# Crystals of four elements: calculated volume per atom, effective hole mass and density

The following table summarises calculated volume per atom, effective hole mass and density for 9 crystals of four elements, obtained with PBE in GPAW 26.7.0. The mean atomic mass listed in the table is obtained from the formula, not from the calculations.

```
crystal             mean atomic mass (u)  volume per atom (Å³)  hole mass (mₑ)  density (g/cm³)
CdGe2SnO7 (C2)                      44.4                  13.4             2.6              5.5
AgBiP2Se6 (P2_1)                    85.3                  29.4             2.4              4.8
Y2TaNbO8 (C2)                       48.3                  12.5             1.8              6.4
BaZrAl2O6 (R32)                     37.9                  11.2             1.1              5.6
CaTi2PbO6 (I4mm)                    43.9                  13.4             0.8              5.4
Mg2Cd3Te4Se (Cm)                    97.5                  33.7             0.5              4.8
MgMoPb2O6 (Fm-3m)                   63.1                  12.9             0.5              8.1
CsGeI2Br (Pmmm)                    107.8                  40.6             0.4              4.4
ZnCd3Te2Se2 (Cmm2)                 102.0                  31.0             0.1              5.5
```

The two ends of the range in volume per atom are marked by CsGeI2Br, with 40.6 Å³, and by BaZrAl2O6, with 11.2 Å³. On the whole, the volume per atom follows the mean atomic mass, with crystals of higher mean atomic mass mostly showing a larger volume per atom. The trend does not hold for every pair. For Y2TaNbO8 the mean atomic mass is 48.3 u, higher than the 43.9 u of CaTi2PbO6, but the volume per atom of Y2TaNbO8 is 12.5 Å³, which is smaller than the 13.4 Å³ found for CaTi2PbO6. Separating the table into the 5 crystals that contain oxygen and the rest gives mean values of the volume per atom of 12.7 Å³ and 33.7 Å³ respectively.